The table below lists the mean nearest-neighbour distance and work function of 6 films that contain lead, all calculated with PBE in GPAW.

```
crystal          crystal structure                     film  mean nearest-neighbour distance (Å)  work function (eV)
Si2Ge3Pb(11-20)               P3m1                    4.1 Å                               2.4671                4.49
TaPbSe2(11-20)               P-6m2                    5.2 Å                               2.6746                4.40
Pb2SeS(11-20)                 R-3m                    6.4 Å                               2.9178                4.36
LiPb(110)                CsCl type                   22.7 Å                               3.0528                3.60
NaPb(0001)                       –  12 Å, Na at the surface                               3.4675                3.12
InPb(0001)                       –  12 Å, In at the surface                               3.5096                4.09
```

The mean nearest-neighbour distance ranges from 2.4671 Å for Si2Ge3Pb(11-20) up to 3.5096 Å for InPb(0001). The mean nearest-neighbour distance and the work function are broadly linked in an inverse way, in that crystals with a larger mean nearest-neighbour distance mostly show a smaller work function. The tendency does not hold everywhere. Compared with LiPb(110), InPb(0001) has a larger mean nearest-neighbour distance (3.5096 Å against 3.0528 Å) but a larger work function (4.09 eV against 3.60 eV).